The density of states near the Fermi level and maximum atomic spin moment of films that contain ruthenium, as calculated

The following table holds calculated values of the density of states near the Fermi level and maximum atomic spin moment for 10 films that contain ruthenium. The calculations were done with PBEsol in the unnamed code.

```
crystal           crystal structure                    film  DOS within 0.2 eV of the Fermi level (states/eV per atom)  max. spin moment of an atom (μB)
TiRuO4(010)                       –  13 Å, O at the surface                                                        0.6                              0.38
CoRuSi2(100)                   P2_1                  13.7 Å                                                        0.5                              0.57
Ta10CoRuMo8(110)                  –  9 Å, Ru at the surface                                                        0.8                              0.70
Ta2CoRu(110)                 P4/mmm                   6.4 Å                                                        0.8                              1.00
Al5CoRu4(110)                P4/mmm                   4.2 Å                                                        1.4                              1.13
Co3Ru4(11-20)                  R-3m                   5.2 Å                                                        1.4                              1.54
CoNiPtRu(110)                  P4mm                   7.4 Å                                                        1.5                              1.55
CoNiRu(010)                  P2_1/m                   5.1 Å                                                        1.6                              1.61
CoRu2Sn(110)                Heusler                   6.5 Å                                                        1.7                              1.78
FeNi2Ru(001)                      –  9 Å, Ru at the surface                                                        1.3                              2.63
```

Where the maximum atomic spin moment is larger, the density of states near the Fermi level is mostly higher too. This does not hold for FeNi2Ru(001) and CoNiPtRu(110). The maximum atomic spin moment of FeNi2Ru(001) is larger (2.63 μB against 1.55 μB), but its density of states near the Fermi level is lower, at 1.3 states/eV per atom against 1.5 states/eV per atom. Of all crystals listed, CoRu2Sn(110) has the highest density of states near the Fermi level, at 1.7 states/eV per atom, and CoRuSi2(100) the lowest, at 0.5 states/eV per atom.